Lattice parameter c, elastic constant C11 and longitudinal speed of sound, calculated for crystals of space group P4/mmm that contain fluorine

Below are 6 crystals of space group P4/mmm that contain fluorine with their lattice parameter c, elastic constant C11 and longitudinal speed of sound. All values were calculated with r2SCAN using the unnamed plane-wave code.

| crystal | c (Å) | C11 (GPa) | longitudinal speed of sound (km/s) |
|---|---|---|---|
| ZnSnPF | 4.700 | 57.59 | 4.006 |
| CuSnPF | 4.484 | 107.02 | 4.809 |
| SnSF2 | 4.749 | 198.09 | 5.624 |
| HfSF2 | 4.836 | 255.59 | 5.804 |
| ZrSF2 | 4.883 | 235.29 | 7.000 |
| TiSF2 | 4.626 | 252.86 | 8.003 |

Values of elastic constant C11 range from 57.59 GPa for ZnSnPF to 255.59 GPa for HfSF2. The longitudinal speed of sound and the elastic constant C11 broadly move together: crystals with a higher longitudinal speed of sound generally have a higher elastic constant C11.

Compare ZrSF2 with HfSF2: the longitudinal speed of sound is 7.000 km/s against 5.804 km/s, so higher for ZrSF2, while the elastic constant C11 of ZrSF2 is lower, 235.29 GPa against 255.59 GPa. The elastic constant C11 shows no steady trend down the group: TiSF2 252.86 GPa, ZrSF2 235.29 GPa, HfSF2 255.59 GPa. Crystals that contain tin (3 in the table) average 120.90 GPa in elastic constant C11, and the rest 247.91 GPa.